The table lists the Young's modulus, Debye temperature and density of states near the Fermi level of 13 crystals of space group P-6m2. All values were calculated with PBEsol in GPAW.

| crystal | Young's modulus (GPa) | elastic Debye temperature (K) | DOS within 0.2 eV of the Fermi level (states/eV per atom) |
|---|---|---|---|
| ZrNb3N4 | 498.6 | 738 | 0.214 |
| TaRuGe | 250.2 | 364 | 0.497 |
| NbRuGe | 245.8 | 416 | 0.501 |
| Fe3Ge2 | 199.4 | 439 | 0.776 |
| Al2CuIr | 191.6 | 390 | 0.555 |
| VRuGe | 191.6 | 391 | 0.745 |
| Al2CuPt | 138.4 | 328 | 0.340 |
| LuZrHf2 | 132.1 | 251 | 0.874 |
| Ag3Pd | 118.1 | 263 | 0.364 |
| Ge3C | 105.4 | 348 | 0.241 |
| Au3Pd | 105.0 | 194 | 0.421 |
| NaSn2AsBr2 | 35.8 | 182 | 0.130 |
| CaLiGa | 35.6 | 258 | 0.839 |

Of all entries, ZrNb3N4 has the highest Young's modulus: 498.6 GPa. At the other end is CaLiGa, with 35.6 GPa. As a rule, the Young's modulus is higher where the Debye temperature is higher. The rule is not strict. An exception: Fe3Ge2 has a higher Debye temperature than TaRuGe (439 K against 364 K). Its Young's modulus is lower all the same (199.4 GPa against 250.2 GPa). The Young's modulus increases step by step in VRuGe 191.6 GPa, NbRuGe 245.8 GPa, TaRuGe 250.2 GPa. Only one element changes, down the group.